Listed below are 9 films with (111) faces together with their work function and density of states near the Fermi level, each obtained from a PBE calculation in GPAW. The crystal structures were relaxed beforehand with PBEsol, a different method from the one used for the values here.

```
crystal        crystal structure                     film  work function (eV)  DOS within 0.2 eV of the Fermi level (states/eV per atom)
Ag(111)                      fcc                    7.0 Å               4.464                                                        0.3
Ga2Au(111)          antifluorite                   14.1 Å               4.284                                                        0.4
V2Co3Si4(111)                  –    9 Å, V at the surface               3.323                                                        0.5
Co(111)                        –   8 Å, Co at the surface               5.037                                                        0.7
ZnGaPt6(111)                   –   9 Å, Ga at the surface               5.094                                                        0.8
TiZn3(111)            Cu3Au type                    8.9 Å               4.083                                                        0.8
IrRu2Ge3(111)                  –  14 Å, Ir at the surface               5.579                                                        0.9
CoPt(111)                      –   8 Å, Pt at the surface               5.273                                                        0.9
ZnPt3(111)                     –   9 Å, Zn at the surface               5.217                                                        1.0
```

The work function ranges from 3.323 eV for V2Co3Si4(111) up to 5.579 eV for IrRu2Ge3(111). There is a general tendency for the work function to be larger where the density of states near the Fermi level is higher, although the pattern is not strict.

V2Co3Si4(111) and Ag(111) illustrate an exception: the density of states near the Fermi level of V2Co3Si4(111) (0.5 states/eV per atom) is higher than that of Ag(111) (0.3 states/eV per atom), but the work function of V2Co3Si4(111) (3.323 eV) is smaller than that of Ag(111) (4.464 eV). Averaged over the 3 crystals that contain platinum, the work function is 5.195 eV. For the remaining crystals the average is 4.462 eV.